For 11 crystals of three elements, the net spin moment per atom and degree of spin polarisation near the Fermi level were calculated with PBE, using VASP. The results are collected in the table that follows. The atomic positions and cell shapes come from a prior relaxation at the PBEsol level.

```
crystal      structure  net moment per atom (μB)  degree of spin polarisation (%)
LaRu3Pb2        P6/mmm                       0.1                               16
K2MoCl6          Fm-3m                       0.2                              100
CoNiRu          P2_1/m                       0.5                               17
VNiP      half-Heusler                       0.6                               58
MnFe2Si        Heusler                       0.7                               98
Hf2Cr3N5        I4/mmm                       0.8                               33
MnOsSn        P6_3/mmc                       1.0                               13
Mn2Co3S2          R-3m                       1.0                               59
MnNiPd2           Pmm2                       1.1                                7
MnPtAs    half-Heusler                       1.3                               90
Fe4Co3Pt        P4/mmm                       2.1                               57
```

In this table, the net spin moment per atom and the degree of spin polarisation near the Fermi level show no clear relation to each other. A mean degree of spin polarisation near the Fermi level of 27 % is found for the 3 entries that contain nickel, compared with 58 % for the rest.